### Calculated maximum gap near the Fermi level and maximum atomic spin moment of point defects in crystals that contain oxygen

The table below gives the maximum gap near the Fermi level and maximum atomic spin moment of 6 point defects in crystals that contain oxygen, all calculated with LDA in CP2K 2026.2. All structures used here had first been relaxed with rev-vdW-DF2.

| crystal | crystal structure | defect | max. gap near the Fermi level (eV) | max. spin moment of an atom (μB) |
|---|---|---|---|---|
| SiGeO4 | P-4m2 | Si vacancy, cell of 23 atoms | 1.01 | 0.957 |
| CrBrO | Pmmn | O vacancy, cell of 23 atoms | 0.25 | 3.106 |
| MnH2O2 | C2/m | H vacancy, cell of 29 atoms | 0.66 | 4.795 |
| NiH2O2 | P-3m1 | 5.56% N, +0.75% biaxial strain in the (0001) plane | 0.36 | 1.573 |
| PbHClO | Pnma | Sb-doped, cell of 32 atoms | 2.14 | 0.799 |
| CrInCl2O2 | Pmm2 | Zn-doped, cell of 24 atoms | 0.93 | 2.842 |

In this table the largest maximum atomic spin moment belongs to the H vacancy in MnH2O2 (4.795 μB) and the smallest to Sb-doped PbHClO (0.799 μB). The maximum atomic spin moment and the maximum gap near the Fermi level broadly move in opposite directions: where the former is larger, the latter is usually smaller. The tendency does not hold for the H vacancy in MnH2O2 and the O vacancy in CrBrO. With a maximum atomic spin moment of 4.795 μB, the H vacancy in MnH2O2 exceeds the O vacancy in CrBrO (3.106 μB), while its maximum gap near the Fermi level of 0.66 eV is larger than the 0.25 eV of the O vacancy in CrBrO.